Crystals of four elements: mean nearest-neighbour distance and net spin moment per atom

The table gives calculated mean nearest-neighbour distance and net spin moment per atom for 11 crystals of four elements. The calculations were done in VASP at the PBE+rVV10L level.

```
crystal,mean nearest-neighbour distance (Å),net moment per atom (μB)
ZnCrTlFe (P4mm),2.6609,1.337
ZnCrInFe (P4mm),2.6487,1.301
ZnCrGaFe (P4mm),2.5686,1.218
ZnCrAlFe (P4mm),2.5593,1.204
TiCoNiRu (F-43m),2.5542,0.667
HfCoNiRu (F-43m),2.6354,0.650
Ca2FeCuO4 (P4/mmm),2.0697,0.413
Ba2TiRuO6 (Fm-3m),2.1641,0.201
Ca2TiRuO6 (I4/m),2.0523,0.200
Sr2HfRuO6 (I4/m),2.1296,0.200
Ca2HfRuO6 (I4/m),2.0875,0.200
```

In general, the mean nearest-neighbour distance and the net spin moment per atom go up together, although not in every case. This does not hold for HfCoNiRu and ZnCrAlFe, though: the mean nearest-neighbour distance of HfCoNiRu is larger (2.6354 Å compared with 2.5593 Å), yet its net spin moment per atom is smaller than that of ZnCrAlFe (0.650 μB compared with 1.204 μB).